Below, the table shows the band gaps of 20 crystals of space group Pm, as we calculate them with HSE06@PBE in GPAW 26.7.0. For the geometry, we rely on a prior relaxation with rev-vdW-DF2. The formula of each crystal fixes its mean atomic mass, so this column is not a result of the calculations.

```json
[
  {"crystal": "MoSiAs2O8", "band gap (eV)": 3.1, "mean atomic mass (u)": 33.5},
  {"crystal": "SiAs2TeO8", "band gap (eV)": 2.7, "mean atomic mass (u)": 36.1},
  {"crystal": "WSiAs2O8", "band gap (eV)": 3.7, "mean atomic mass (u)": 40.8},
  {"crystal": "MgSnO2", "band gap (eV)": 2.0, "mean atomic mass (u)": 43.8},
  {"crystal": "AlB5As6", "band gap (eV)": 1.3, "mean atomic mass (u)": 44.2},
  {"crystal": "ZnSnO2", "band gap (eV)": 1.5, "mean atomic mass (u)": 54.0},
  {"crystal": "CdSnO2", "band gap (eV)": 1.2, "mean atomic mass (u)": 65.8},
  {"crystal": "Ge6Sn2Se5S3", "band gap (eV)": 1.2, "mean atomic mass (u)": 72.8},
  {"crystal": "Ge7SnSe6S2", "band gap (eV)": 1.1, "mean atomic mass (u)": 72.8},
  {"crystal": "Mo4Se7S", "band gap (eV)": 1.3, "mean atomic mass (u)": 80.7},
  {"crystal": "Ge3PbSe3S", "band gap (eV)": 1.1, "mean atomic mass (u)": 86.8},
  {"crystal": "Ge2Sn6Te2Se5S", "band gap (eV)": 0.8, "mean atomic mass (u)": 96.2},
  {"crystal": "Ge3PbTe3S", "band gap (eV)": 0.7, "mean atomic mass (u)": 105.0},
  {"crystal": "WMo3Te6S2", "band gap (eV)": 1.1, "mean atomic mass (u)": 108.5},
  {"crystal": "Mo4Te7S", "band gap (eV)": 1.0, "mean atomic mass (u)": 109.1},
  {"crystal": "Mo4Te7Se", "band gap (eV)": 1.1, "mean atomic mass (u)": 113.0},
  {"crystal": "W2Mo2Te6SeS", "band gap (eV)": 1.1, "mean atomic mass (u)": 119.7},
  {"crystal": "SnPbI2Br2", "band gap (eV)": 2.4, "mean atomic mass (u)": 123.3},
  {"crystal": "WMoTe3Se", "band gap (eV)": 1.1, "mean atomic mass (u)": 123.6},
  {"crystal": "Ge2Bi3SbTe8", "band gap (eV)": 0.7, "mean atomic mass (u)": 136.8}
]
```

As a rule, the table shows a lower mean atomic mass for crystals whose band gap is larger. Compared with Ge7SnSe6S2, SnPbI2Br2 goes against the trend. It has a larger band gap, 2.4 eV instead of 1.1 eV, and still its mean atomic mass of 123.3 u is higher than the 72.8 u of Ge7SnSe6S2. For the band gap, we find a mean of 3.2 eV among the 3 crystals that contain silicon and a mean of 1.2 eV among the others.